This memo reports the elastic constant C12, mean nearest-neighbour distance and transverse speed of sound of 11 crystals that contain titanium. All values were calculated with SevenNet-0 using SevenNet.

```
crystal,structure,C12 (GPa),mean nearest-neighbour distance (Å),transverse speed of sound (km/s)
TiTaCN,P-6m2,159.53,2.1952,3.2
TiAl2Cu,P4/mmm,97.19,2.7286,2.9
Ba3HfTi2O9,P-3m1,97.95,2.1868,3.8
TiAlCoRu,F-43m,178.59,2.5928,2.9
SrCaTi2O6,P4/mmm,104.07,2.1120,4.7
ZrTiCrN3,I4mm,288.39,2.0924,3.7
Ba2TiPbO6,P4mm,66.55,2.1649,3.0
BaSr2Ti3O9,P-3m1,98.51,2.1450,4.3
BaSrTiNbO6,F-43m,101.04,2.1883,3.7
TiNiGe,half-Heusler,119.97,2.4599,2.3
TiGa3N4,Pm-3m,154.06,2.1399,4.1
```

The largest mean nearest-neighbour distance in the table belongs to TiAl2Cu (2.7286 Å). The smallest belongs to ZrTiCrN3 (2.0924 Å). A tendency is apparent: where the transverse speed of sound is higher, the mean nearest-neighbour distance is usually smaller. This does not hold for BaSr2Ti3O9 and ZrTiCrN3. The transverse speed of sound is 4.3 km/s for BaSr2Ti3O9 and 3.7 km/s for ZrTiCrN3, whereas the mean nearest-neighbour distance is 2.1450 Å for BaSr2Ti3O9 and 2.0924 Å for ZrTiCrN3, so that the mean nearest-neighbour distance of BaSr2Ti3O9 is larger. The comparison of BaSrTiNbO6 with Ba2TiPbO6 also runs counter to the tendency, since BaSrTiNbO6 has a higher transverse speed of sound than Ba2TiPbO6, 3.7 km/s against 3.0 km/s, but its mean nearest-neighbour distance of 2.1883 Å is larger than the 2.1649 Å found for Ba2TiPbO6.